What follows is a table of density and volume per atom for 13 crystals that contain tantalum, computed with MACE-MPA-0+D3(BJ) in MACE 0.3.16. Keep in mind that the mean atomic mass is simply worked out from the formula.

| crystal | mean atomic mass (u) | density (g/cm³) | volume per atom (Å³) |
|---|---|---|---|
| TaAgO3 (cubic perovskite) | 67.4 | 8.8 | 12.675 |
| Ta2O5 (Cm) | 63.1 | 8.1 | 12.986 |
| TiTa2SnO8 (I-42m) | 54.7 | 7.7 | 11.734 |
| LaTaO4 (P2/c) | 64.0 | 7.7 | 13.796 |
| Ta3NbN4O4 (Cm) | 63.0 | 7.6 | 13.730 |
| LuTaSi2O8 (I-4) | 45.0 | 7.6 | 9.823 |
| TaAlO4 (P2/c) | 45.3 | 7.4 | 10.162 |
| Rb2TaNbO6 (Pm) | 54.1 | 6.6 | 13.695 |
| TaNbSb2O10 (Pm) | 48.4 | 5.7 | 14.124 |
| TaNbV2Se10 (Cm) | 83.2 | 5.2 | 26.826 |
| Sc2TaNbO8 (Cm) | 41.0 | 4.9 | 13.915 |
| TaVO5 (I4mm) | 44.6 | 4.3 | 17.385 |
| TaNbCl8 (C2) | 55.7 | 3.7 | 24.917 |

Crystals with a larger volume per atom mostly have a lower density, though not in every case. Ta2O5 goes against this: its volume per atom is larger than that of LuTaSi2O8 (12.986 Å³ against 9.823 Å³), yet its density is higher, 8.1 g/cm³ against 7.6 g/cm³. Density is mean atomic mass over volume per atom. For Ta2O5 the mass is 63.1 u, for LuTaSi2O8 it is 45.0 u, and this gap is large enough that Ta2O5 is the denser crystal despite its larger volume per atom. There is also a mismatch between LaTaO4 and TaAlO4. With 13.796 Å³, LaTaO4 has a larger volume per atom than TaAlO4 at 10.162 Å³, and still the density of LaTaO4, 7.7 g/cm³, is higher than the 7.4 g/cm³ found for TaAlO4. With a mean atomic mass of 64.0 u against 45.3 u, the atoms of LaTaO4 are heavier than those of TaAlO4. That alone explains why LaTaO4 ends up denser even though each atom takes up more room. LaTaO4 and Sc2TaNbO8 have nearly the same volume per atom (13.796 Å³ and 13.915 Å³), yet their density differs clearly, 7.7 g/cm³ against 4.9 g/cm³.